**Volume per atom, minimum direct gap and effective electron mass of crystals that contain potassium**

For 13 crystals that contain potassium, the table gives the volume per atom, minimum direct gap and effective electron mass as calculated in VASP at the PBEsol level.

```
crystal        structure  volume per atom (Å³)  minimum direct gap (eV)  electron mass (mₑ)
KP2HO6               R32                  8.01                     0.42               0.180
KLaHf2S6          P4/mmm                 23.50                     0.69               0.234
K5CuSb2             R-3m                 34.95                     0.99               0.188
K2AuCl3            P-3m1                 26.10                     1.31               0.543
K2Hg3Si2S8            C2                 25.06                     2.05               0.442
KTeCN               Pbcm                 24.88                     2.70               0.792
K2Li2Ta3NbO12         R3                 12.29                     2.74               1.076
RbKLiInCl6         F-43m                 25.39                     2.93               0.487
KLaHfSnO6           P4mm                 13.48                     3.21               0.365
Rb2KTaO8           I-42m                 15.98                     3.33               1.444
CsKICl            P4/mmm                 45.32                     3.93               0.405
K2BiPCO7          P2_1/m                 17.00                     3.95               1.087
KAsF6                R-3                 14.26                     5.10               0.925
```

Crystals with a larger effective electron mass mostly have a larger minimum direct gap as well. K2AuCl3 and KLaHfSnO6 run counter to this tendency. The effective electron mass of K2AuCl3 (0.543 mₑ) exceeds that of KLaHfSnO6 (0.365 mₑ), whereas the minimum direct gap of K2AuCl3 (1.31 eV) is smaller than that of KLaHfSnO6 (3.21 eV). Of all entries, Rb2KTaO8 has the largest effective electron mass (1.444 mₑ) and KP2HO6 the smallest effective electron mass (0.180 mₑ).